# Change in volume per atom and distance to the site's neighbours for a set of point defects in crystals that contain silicon

For this exercise I calculated the change in volume per atom and distance to the site's neighbours of 10 point defects in crystals that contain silicon with PET-MAD-S 1.6, running UPET 0.3.1, and collected the results in the table below.

| crystal | crystal structure | defect | change in volume (%) | mean distance to neighbours (Å) |
|---|---|---|---|---|
| SiSnC2 | P-4m2 | 25% N | -2.076 | 2.04 |
| SiSn2 | Imma | As-doped, cell of 30 atoms | -1.078 | 2.70 |
| CdSiAs2 | I-42d | Al-doped, cell of 32 atoms | -0.890 | 2.53 |
| Si5Ge3C2 | Cm | As-doped, cell of 30 atoms | -0.241 | 2.35 |
| Si7Sn | R3m | 3.57% Al | 0.942 | 2.48 |
| WMoSi3Ge | P4mm | 16.7% Zn, +2% biaxial strain in the (001) plane | 1.239 | 2.68 |
| SiGe2Sn | Pm | 16.7% As | 1.241 | 2.56 |
| MgCdSi2As4 | I-4 | Te-doped, cell of 40 atoms | 1.491 | 2.74 |
| HfTiSi2 | P2_1/m | 12.5% Al | 1.589 | 2.68 |
| Sc2AlSi2 | P4/mbm | Tl-doped, cell of 30 atoms | 1.778 | 2.75 |

I see a tendency for distance to the site's neighbours and change in volume per atom to go up together, with some exceptions. Not every pair fits. The change in volume per atom of As-doped SiSn2 is smaller than that of Si7Sn with 3.57% Al (-1.078 % against 0.942 %), although the distance to the site's neighbours of As-doped SiSn2 is larger (2.70 Å against 2.48 Å). The change in volume per atom ranges from -2.076 % for SiSnC2 with 25% N up to 1.778 % for Tl-doped Sc2AlSi2. Compare As-doped SiSn2 and WMoSi3Ge with 16.7% Zn: almost equal in distance to the site's neighbours, at 2.70 Å and 2.68 Å, yet far apart in change in volume per atom, at -1.078 % and 1.239 %.